## Maximum shift of a host atom, defect formation energy and outward shift of the neighbours of point defects in crystals that contain gallium

For 16 point defects in crystals that contain gallium, the table gives maximum shift of a host atom, defect formation energy and outward shift of the neighbours. The values come from PET-OMAD-S calculations run in UPET.

| crystal | crystal structure | defect | max. shift of a host atom (Å) | defect formation energy (eV) | mean outward shift of neighbours (Å) |
|---|---|---|---|---|---|
| Ga2InAs3 | Cm | Ga vacancy (site 1 of 4), cell of 23 atoms | 0.437 | 2.963 | -0.26 |
| Ga8As7N | R3 | Ga vacancy (site 3 of 4), cell of 31 atoms | 0.847 | 1.537 | -0.23 |
| Ga3SbAsP | Imm2 | P-on-Sb antisite, cell of 30 atoms | 0.210 | -0.610 | -0.20 |
| Ga2InAu2 | P6_3/mmc | Au vacancy, cell of 29 atoms | 0.302 | 1.305 | -0.17 |
| GaIn2As3 | I-4m2 | Ga-on-In antisite, cell of 30 atoms | 0.151 | -0.200 | -0.14 |
| AlGaInSb3 | Cm | Ga-on-In antisite, cell of 36 atoms | 0.140 | -0.060 | -0.13 |
| Ga2AsP | Pm | P vacancy (site 2 of 3), cell of 23 atoms | 0.526 | 2.979 | -0.12 |
| Ta4GaSe8 | F-43m | Se vacancy (3-fold site), cell of 25 atoms | 0.109 | 3.499 | -0.09 |
| GaIn3P4 | Amm2 | P-on-Ga antisite, cell of 32 atoms | 0.124 | 2.183 | -0.07 |
| ZrZn2Ga | P4/mmm | Zn-on-Zr antisite, cell of 32 atoms | 0.065 | 2.768 | -0.05 |
| Nb6AlGa | Pm-3 | Al vacancy, cell of 31 atoms | 0.019 | 3.345 | -0.01 |
| Al3GaAs2P2 | Cm | Al-on-Ga antisite, cell of 32 atoms | 0.008 | -0.300 | 0.00 |
| Al2Ga | C2/m | Ga-on-Al antisite (next to 6 Al and 6 Ga), cell of 36 atoms | 0.025 | 0.068 | 0.01 |
| GaIn | CsCl type | In-on-Ga antisite, cell of 32 atoms | 0.084 | -0.109 | 0.08 |
| Ga8SbAs6P | Pmm2 | Sb-on-As antisite (site 2 of 3), cell of 32 atoms | 0.127 | 0.601 | 0.12 |
| Ga3Sb2As | I-4m2 | Sb-on-Ga antisite (next to 4 Sb), cell of 30 atoms | 0.197 | 1.385 | 0.20 |

The largest outward shift of the neighbours in the table belongs to the Sb-on-Ga antisite in Ga3Sb2As, at 0.20 Å, and the smallest to the Ga vacancy in Ga2InAs3, at -0.26 Å. On the whole, maximum shift of a host atom runs against outward shift of the neighbours: where the outward shift of the neighbours is larger, the maximum shift of a host atom tends to be smaller. Compare the Sb-on-Ga antisite in Ga3Sb2As with the Zn-on-Zr antisite in ZrZn2Ga. The Sb-on-Ga antisite in Ga3Sb2As has the larger outward shift of the neighbours, 0.20 Å against -0.05 Å, and still its maximum shift of a host atom of 0.197 Å is larger than the 0.065 Å of the Zn-on-Zr antisite in ZrZn2Ga.

Defect energies here are for neutral defects, with atoms exchanged with the pure elements.